## Table of electron affinity and minimum direct gap for films with (11-20) faces

CP2K calculations with LDA gave the electron affinity and minimum direct gap of the 12 films with (11-20) faces in the table.

\begin{tabular}{lrrrr}
\hline
crystal & crystal structure & film & electron affinity (eV) & minimum direct gap (eV) \\
\hline
NaBiS2(11-20) & R-3m & 6.1 Å & 4.31 & 0.32 \\
Cd2TeSe(11-20) & R3m & 6.7 Å & 4.09 & 1.43 \\
GeSnTeSe(11-20) & R3m & 4.2 Å & 4.14 & 0.86 \\
AlGaSbAs(11-20) & R3m & 8.3 Å & 4.20 & 1.10 \\
Ga2AsP(11-20) & R3m & 7.8 Å & 4.21 & 1.58 \\
Al2PN(11-20) & P3m1 & 8.7 Å & 3.99 & 1.13 \\
ZnCdTe2(11-20) & P3m1 & 8.8 Å & 3.56 & 1.92 \\
Ge3Sn(11-20) & R3m & 4.2 Å, H-capped & 2.81 & 2.08 \\
SnPbTeSe(11-20) & R3m & 8.8 Å & 4.14 & 0.78 \\
GaInSb2(11-20) & P3m1 & 4.5 Å & 3.96 & 1.24 \\
Si2Ge(11-20) & P3m1 & 7.8 Å, H-capped & 3.30 & 1.19 \\
LaYO3(11-20) & P3m1 & 5.7 Å & 1.55 & 2.76 \\
\hline
\end{tabular}

On the whole, the electron affinity is smaller for crystals whose minimum direct gap is larger. Not every pair fits. Although the minimum direct gap of Ga2AsP(11-20) is larger than that of Al2PN(11-20) (1.58 eV, 1.13 eV), its electron affinity, 4.21 eV, is larger than the 3.99 eV of Al2PN(11-20). The largest electron affinity belongs to NaBiS2(11-20), at 4.31 eV, and the smallest electron affinity to LaYO3(11-20), at 1.55 eV.